Using VASP 6.6.1 and the PBEsol method, we computed the maximum shift of a host atom, outward shift of the neighbours and maximum gap near the Fermi level for 12 point defects in crystals that contain gallium, and the table gathers them in one place.

```
crystal,crystal structure,defect,max. shift of a host atom (Å),mean outward shift of neighbours (Å),max. gap near the Fermi level (eV)
ZnAlGaO4,R3m,"O vacancy (next to 1 Ga and 3 Zn), cell of 27 atoms",0.4,-0.11,1.5
AlGaIn2P4,R3m,"Ga-on-In antisite (site 2 of 2), cell of 32 atoms",0.1,-0.13,0.8
Al5GaAs3P3,P3m1,"P-on-As antisite (site 2 of 3), cell of 48 atoms",0.1,-0.06,1.2
Al3Ga2InN6,P3m1,"In-on-Ga antisite (site 2 of 2), cell of 36 atoms",0.2,0.16,1.0
Al2GaInP4,Pm,"Al-on-In antisite, cell of 32 atoms",0.1,-0.14,1.4
RbHf2GaO6,P4/mmm,"O vacancy (4-fold site), cell of 29 atoms",0.9,0.20,2.7
AlGaSbAs,P3m1,"As-on-Sb antisite, cell of 36 atoms",0.1,-0.14,0.3
GaIn5P6,P-4m2,"Ga-on-In antisite (site 3 of 3), cell of 24 atoms",0.1,-0.14,0.6
GaAl3N4,Pm-3m,"N-on-Al antisite, cell of 32 atoms",0.2,0.06,1.1
Ga4InN5,I-4,"N vacancy (next to 4 Ga), cell of 29 atoms",0.0,-0.01,1.8
Ga5As4P,Cm,"As vacancy (site 1 of 4), cell of 29 atoms",0.7,-0.24,0.3
AlGa3P4,P-43m,"P vacancy, cell of 31 atoms",0.3,-0.21,0.9
```

On average, the maximum gap near the Fermi level is 0.6 eV for the 3 crystals that contain arsenic and 1.3 eV for the remaining ones. Crystals with a larger outward shift of the neighbours tend to have a larger maximum gap near the Fermi level as well. The tendency does not hold everywhere. Compared with the O vacancy in ZnAlGaO4, the In-on-Ga antisite in Al3Ga2InN6 has a larger outward shift of the neighbours (0.16 Å against −0.11 Å) but a smaller maximum gap near the Fermi level (1.0 eV against 1.5 eV).